Table of band gaps: crystals of space group Cmc2_1

Calculated with LDA in VASP 6.6.1, the band gaps of 9 crystals of space group Cmc2_1 are listed here. Relaxation of the structures was done earlier, with r2SCAN. Mean atomic masses come from the formulas, not from the calculations.

| crystal | mean atomic mass (u) | band gap (eV) |
|---|---|---|
| NbBiO4 | 60.98 | 2.250 |
| WAs2 | 111.23 | 0.000 |
| BaSrCuP2 | 70.09 | 0.000 |
| MoP2 | 52.63 | 0.000 |
| TaAlO4 | 45.32 | 3.219 |
| Zn3Se2S | 64.36 | 1.390 |
| Ga3AsN2 | 52.02 | 1.285 |
| Al2InN3 | 35.13 | 1.811 |
| BaZnF4 | 46.45 | 4.456 |

Crystals with a higher mean atomic mass mostly have a smaller band gap. NbBiO4 and Ga3AsN2 go against this tendency. The mean atomic mass of NbBiO4 is 60.98 u and that of Ga3AsN2 is 52.02 u, but the band gap of NbBiO4, 2.250 eV, is larger than that of Ga3AsN2, 1.285 eV. Measured band gaps are usually larger than those calculated with LDA.